We calculated the minimum direct gap and layer spacing of 7 sheets that contain selenium with r2SCAN+rVV10. The calculations were run in VASP. The results are in the table.

\begin{tabular}{lrrr}
\hline
crystal & form & minimum direct gap (eV) & layer spacing (Å) \\
\hline
Ge2TeSe & 2 layers & 0.97 & 6.058 \\
HfSeS & 3 layers & 1.86 & 6.066 \\
MoSe2 & 4 layers & 1.40 & 6.543 \\
InSe & 3 layers & 1.29 & 8.486 \\
BiSbTeSe2 & 2 layers & 0.91 & 9.939 \\
Ge2Sb2Se5 & 2 layers & 0.43 & 16.187 \\
Ge2BiSbSe5 & turned 180°, Se over a deeper Se & 0.57 & 16.345 \\
\hline
\end{tabular}

In the table, the minimum direct gap ranges from 0.43 eV for Ge2Sb2Se5 to 1.86 eV for HfSeS. So HfSeS has the largest minimum direct gap and Ge2Sb2Se5 the smallest minimum direct gap. The minimum direct gap and the layer spacing tend to move in opposite directions. A crystal with a larger minimum direct gap usually has a smaller layer spacing. MoSe2 and Ge2TeSe go against this trend. The minimum direct gap of MoSe2 is larger (1.40 eV against 0.97 eV). But its layer spacing is larger (6.543 Å against 6.058 Å). Of the crystals in the table, 3 contain antimony. On average, their minimum direct gap is 0.64 eV. For the remaining ones it is 1.38 eV.